Calculated values of substitution energy and change in volume per atom for 9 cobalt-doped crystals follow. All runs used MACE-MPA-0 in MACE 0.3.16.

```
crystal     crystal structure                      defect  substitution energy (eV)  change in volume (%)
Mn2Al                  I4/mmm  Co-doped, cell of 27 atoms                       0.0                  -0.2
Sc2Al2InN5                R3m  Co-doped, cell of 40 atoms                       3.9                   0.3
IrMo3                   Pm-3n  Co-doped, cell of 32 atoms                       0.8                  -0.4
Al2CuPt2                 P3m1  Co-doped, cell of 30 atoms                       1.2                  -1.4
TiCrN2                 P4/mmm  Co-doped, cell of 32 atoms                       1.3                   0.5
Si7Ge                      Cm  Co-doped, cell of 32 atoms                       1.1                  -1.0
HgTe              zinc blende  Co-doped, cell of 32 atoms                       1.0                  -2.5
Sc3In2N5                 C2/m  Co-doped, cell of 30 atoms                       0.8                  -1.8
LaNi2As2               P4/nmm  Co-doped, cell of 30 atoms                       0.4                  -0.1
```

The largest change in volume per atom belongs to Co-doped TiCrN2, the smallest to Co-doped HgTe. No clear trend links substitution energy and change in volume per atom across these crystals. All defects are neutral. Their energies refer to exchange of atoms with the pure elements.